We ran r2SCAN calculations in GPAW for 15 crystals of space group P4/mbm and report their lattice parameter c and density of states near the Fermi level in the following table.

<table>
<tr><th>crystal</th><th>c (Å)</th><th>DOS within 0.2 eV of the Fermi level (states/eV per atom)</th></tr>
<tr><td>Ga3Ge2</td><td>3.99</td><td>0.445</td></tr>
<tr><td>Ca2Au2Pb</td><td>3.90</td><td>0.376</td></tr>
<tr><td>Ge2Sn3</td><td>3.76</td><td>0.435</td></tr>
<tr><td>Hf3Ge2</td><td>3.70</td><td>0.599</td></tr>
<tr><td>Zr3Ga2</td><td>3.69</td><td>1.044</td></tr>
<tr><td>OsRe2B2</td><td>3.67</td><td>0.509</td></tr>
<tr><td>Hf3Si2</td><td>3.67</td><td>0.626</td></tr>
<tr><td>Lu2Pd2Sn</td><td>3.61</td><td>0.458</td></tr>
<tr><td>Lu2Pd2Pb</td><td>3.59</td><td>0.483</td></tr>
<tr><td>YB2C2</td><td>3.58</td><td>0.180</td></tr>
<tr><td>LuB2C2</td><td>3.44</td><td>0.158</td></tr>
<tr><td>FeRe2B2</td><td>3.43</td><td>0.615</td></tr>
<tr><td>Al2Mo3</td><td>3.35</td><td>0.756</td></tr>
<tr><td>TaNb2B2</td><td>3.30</td><td>0.252</td></tr>
<tr><td>Mo3B2</td><td>3.15</td><td>0.470</td></tr>
</table>

At the top of the range in density of states near the Fermi level sits Zr3Ga2 with 1.044 states/eV per atom, and at the bottom LuB2C2 with 0.158 states/eV per atom. We see no clear connection between the density of states near the Fermi level and the lattice parameter c among these crystals. Splitting the table helps here: 6 crystals contain boron, with a mean density of states near the Fermi level of 0.364 states/eV per atom, while the other crystals average 0.580 states/eV per atom.